## Table of formation energy and electronic permittivity for crystals that contain boron

The table below lists the formation energy and electronic permittivity I have calculated so far for 18 crystals that contain boron, using PBE in Quantum ESPRESSO.

\begin{tabular}{lrrr}
\hline
crystal & structure & formation energy (eV/atom) & electronic relative permittivity \\
\hline
LiBC & P6\_3/mmc & -0.43 & 11.57 \\
BAs & wurtzite & 0.00 & 9.68 \\
BP & zinc blende & -0.43 & 9.16 \\
BP & wurtzite & -0.42 & 9.06 \\
B2PN & R3m & -0.26 & 7.74 \\
ScBN2 & P3m1 & -0.69 & 7.54 \\
GaInB2N4 & Pm & -0.20 & 6.32 \\
BC2N & P222\_1 & -0.17 & 5.63 \\
AlBN2 & P3m1 & -0.92 & 4.91 \\
Al3BN4 & P-43m & -1.12 & 4.82 \\
AlBN2 & P-4m2 & -0.95 & 4.78 \\
AlB3N4 & P-43m & -0.96 & 4.64 \\
BN & wurtzite & -1.19 & 4.61 \\
InBO3 & R-3c & -2.04 & 3.70 \\
CaSnB2O6 & R-3 & -2.39 & 3.35 \\
LiGeBO4 & I-4 & -2.09 & 3.03 \\
AgBF4 & Cmcm & -2.29 & 2.10 \\
NaBF4 & Cmcm & -2.94 & 1.74 \\
\hline
\end{tabular}

On the whole, a higher electronic permittivity is mostly found in the crystals whose formation energy is higher. The trend fails for BC2N and LiBC. BC2N leads in formation energy, -0.17 eV/atom to -0.43 eV/atom, and yet its electronic permittivity of 5.63 is lower than the 11.57 of LiBC. For the series BN 4.61, BP (wurtzite) 9.06, BAs 9.68, in which a single element moves down its group, each step gives a larger value of electronic permittivity. Of the crystals in the table, LiBC has the highest electronic permittivity (11.57) and NaBF4 the lowest electronic permittivity (1.74).